Effective electron mass and minimum direct gap across crystals of two elements

Below are 16 crystals of two elements with their effective electron mass and minimum direct gap, each calculated with GLLB-SC using GPAW. Before these calculations, each structure was relaxed with HSE06.

| crystal | structure | electron mass (mₑ) | minimum direct gap (eV) |
|---|---|---|---|
| In2S3 | R-3c | 0.114 | 1.80 |
| ZnS | P6_3mc | 0.197 | 3.57 |
| MgSe | wurtzite | 0.237 | 4.99 |
| SnO2 | rutile | 0.255 | 3.27 |
| Ge3N4 | P6_3/m | 0.261 | 3.82 |
| AlN | wurtzite | 0.323 | 6.54 |
| Si3N4 | P31c | 0.427 | 7.69 |
| Al2O3 | R-3c | 0.429 | 9.79 |
| SnS2 | Fd-3m | 0.460 | 2.61 |
| BaO | rock salt | 0.525 | 4.57 |
| BaO | NiAs type | 0.561 | 5.35 |
| SiO2 | I-42d | 0.601 | 10.30 |
| SiO2 | C222_1 | 0.604 | 10.12 |
| SiO2 | P6_3/mmc | 0.624 | 10.18 |
| HfO2 | P4_2/nmc | 0.985 | 7.93 |
| ZrO2 | P4_2/nmc | 1.029 | 7.32 |

The effective electron mass ranges from 0.114 mₑ for In2S3 to 1.029 mₑ for ZrO2. The minimum direct gap tends to be larger where the effective electron mass is larger. One exception: SnS2 has a larger effective electron mass than MgSe (0.460 mₑ against 0.237 mₑ), while its minimum direct gap is smaller (2.61 eV against 4.99 eV).